# Data for crystals of space group I4/mmm: calculated density of states near the Fermi level, degree of spin polarisation near the Fermi level and maximum atomic spin moment

Listed here are 6 crystals of space group I4/mmm with their density of states near the Fermi level, degree of spin polarisation near the Fermi level and maximum atomic spin moment. These are calculated values, obtained with PW91 in FLEUR MaX-R8.1, not measurements. The crystal structures were relaxed beforehand with PBE, a different method from the one used for the values here. The mean atomic mass is not a result of the calculations. It follows directly from the chemical formula.

```
crystal  DOS within 0.2 eV of the Fermi level (states/eV per atom)  degree of spin polarisation (%)  max. spin moment of an atom (μB)  mean atomic mass (u)
Ni2PdPt                                                       1.50                             65.7                              0.78                 104.7
BaMnSb2                                                       0.82                             17.2                              3.82                 108.9
Fe2Ni                                                         0.80                             34.1                              2.54                  56.8
LaMnPb2                                                       0.80                             19.2                              3.84                 152.1
SrMnPb2                                                       0.79                             15.3                              3.84                 139.2
Fe2PdPt                                                       0.67                             49.2                              2.99                 103.3
```

Broadly, the degree of spin polarisation near the Fermi level moves against the maximum atomic spin moment: a larger maximum atomic spin moment mostly goes with a lower degree of spin polarisation near the Fermi level. One exception is LaMnPb2. Its maximum atomic spin moment is larger than that of BaMnSb2 (3.84 μB against 3.82 μB), yet its degree of spin polarisation near the Fermi level is higher (19.2 % against 17.2 %).